# Band gaps for a set of crystals of space group P6_3/mmc

Using VASP 6.6.1 with G0W0@PBEsol, the band gaps were calculated for 9 crystals of space group P6_3/mmc, and the table below gives the values. Relaxed structures were taken from a prior step with PBEsol. The mean atomic mass in the table is not a result of the calculations but follows from the formula.

```
crystal  mean atomic mass (u)  band gap (eV)
TiO2                       27           5.68
LiH                         4           3.56
CuScO2                     35           3.51
BaO                        77           3.36
ScAuO2                     68           2.84
GaCuO2                     41           2.10
KLiSe2                     51           1.77
WN2                        71           1.68
ScTlS2                     78           1.38
```

A tendency can be seen for the band gap to be smaller in crystals whose mean atomic mass is higher. For BaO and KLiSe2 the tendency does not hold. With 77 u, the mean atomic mass of BaO is higher than the 51 u of KLiSe2, yet its band gap, 3.36 eV, is larger than 1.77 eV.

BaO and ScTlS2 have nearly the same mean atomic mass, 77 u and 78 u, but clearly different band gap, 3.36 eV and 1.38 eV. Of all the entries, TiO2 reaches the largest band gap and ScTlS2 the smallest band gap, at 5.68 eV and 1.38 eV respectively. Taken on their own, the 5 crystals that contain oxygen give a mean band gap of 3.50 eV, against 2.10 eV for the rest.